We report here the gap between filled and empty levels and maximum atomic spin moment of 9 nitrogen-doped crystals that contain oxygen. Each value comes from a PBE calculation run in SIESTA 5.4.2. Structural relaxation had been done separately, with PBEsol, prior to the calculations reported here.

| crystal | crystal structure | defect | gap between filled and empty levels (eV) | max. spin moment of an atom (μB) |
|---|---|---|---|---|
| NaAlH2CO5 | Imma | N-doped, cell of 40 atoms | 1.06 | 0.70 |
| Si2CO6 | C2 | N-doped, cell of 54 atoms | 1.06 | 0.28 |
| HfGeO4 | I4_1/a | N-doped, cell of 24 atoms | 0.96 | 0.76 |
| Li7BiO6 | R3 | N-doped, cell of 28 atoms | 0.79 | 0.84 |
| SiO2 | rutile | N-doped, cell of 24 atoms | 0.75 | 0.76 |
| Ta2O5 | Cmmm | N-doped, cell of 28 atoms | 0.68 | 0.67 |
| Ca2GeO4 | P2_1/c | N-doped, cell of 28 atoms | 0.63 | 0.73 |
| LaSc2RuO6 | R3 | N-doped, cell of 40 atoms | 0.00 | 1.16 |
| MgZnCdO3 | Cm | N-doped, cell of 24 atoms | 0.00 | 0.58 |

For these crystals, knowing the maximum atomic spin moment says little about the gap between filled and empty levels.